Table of surface energy, ionisation energy and mean nearest-neighbour distance: films with (100) faces

The table lists the surface energy, ionisation energy and mean nearest-neighbour distance of 11 films with (100) faces, calculated with PBEsol in GPAW 26.7.0.

```
crystal	crystal structure	film	surface energy (J/m²)	ionisation energy (eV)	mean nearest-neighbour distance (Å)
SnSiO4(100)	I-4	13.1 Å	0.7	8.1	1.6975
Al2O3(100)	C2/m	5.7 Å	0.7	7.0	1.7964
MgGeO3(100)	C2/m	21.3 Å	0.9	6.6	1.8738
AlIn2P3(100)	I-4m2	4.1 Å	0.7	5.5	2.3995
ZnCdHgTe3(100)	Imm2	6.7 Å	0.3	5.1	2.6893
Cd2Pb3Te5(100)	C2/m	19.2 Å	0.4	4.9	2.9550
NbBiTe4(100)	Pmn2_1	7.6 Å	0.3	4.8	2.7082
Si2GeC(100)	Pmn2_1	8.5 Å	1.2	4.8	1.9972
HfO2(100)	P4_2/nmc	5.3 Å	1.9	4.6	2.0885
NaZnP(100)	P4/nmm	8.0 Å	0.6	3.6	2.5601
BaCu2S2(100)	I4/mmm	3.9 Å	0.6	2.3	2.3509
```

Crystals with a larger mean nearest-neighbour distance mostly have a lower surface energy. HfO2(100) goes against this: its mean nearest-neighbour distance is larger than that of SnSiO4(100) (2.0885 Å against 1.6975 Å), yet its surface energy is higher (1.9 J/m² against 0.7 J/m²). The 3 crystals that contain tellurium have a mean surface energy of 0.3 J/m², the others one of 0.9 J/m².